For this report, the mean nearest-neighbour distance and density of states near the Fermi level of 14 films that contain iridium were calculated with LDA using SIESTA 5.4.2, and the results are collected in the following table.

```
crystal         crystal structure                    film  mean nearest-neighbour distance (Å)  DOS within 0.2 eV of the Fermi level (states/eV per atom)
ZrIr3(111)             Cu3Au type                   6.9 Å                                2.705                                                      1.159
Nb2Zn3Ir3(111)                  –  9 Å, Ir at the surface                                2.602                                                      0.703
Ti2IrRu(110)                    –  9 Å, Ir at the surface                                2.572                                                      0.537
Ti2Al3Ir3(111)                  –  9 Å, Ir at the surface                                2.552                                                      0.722
LiIr(11-20)               WC type                   4.0 Å                                2.538                                                      1.103
Pd3Ir(010)                 P2_1/m                   3.9 Å                                2.529                                                      1.549
Al3Ir(11-20)             P6_3/mmc                   4.3 Å                                2.494                                                      0.371
CdCoIrSi(110)                P4mm                   4.0 Å                                2.371                                                      1.225
NiIrSi2(100)               Pmn2_1                   7.0 Å                                2.282                                                      0.506
Ir2SeO3(100)                    –  9 Å, Se at the surface                                2.006                                                      0.615
Ir2SO3(100)                     –   9 Å, S at the surface                                1.986                                                      0.501
IrWO4(010)                   Cmmm                  10.0 Å                                1.942                                                      0.387
IrRuO4(100)               P-42_1m                   4.5 Å                                1.904                                                      0.914
IrO2(001)                  rutile                   7.9 Å                                1.903                                                      0.861
```

Knowing the mean nearest-neighbour distance of a crystal in this table does not give a clear indication of its density of states near the Fermi level.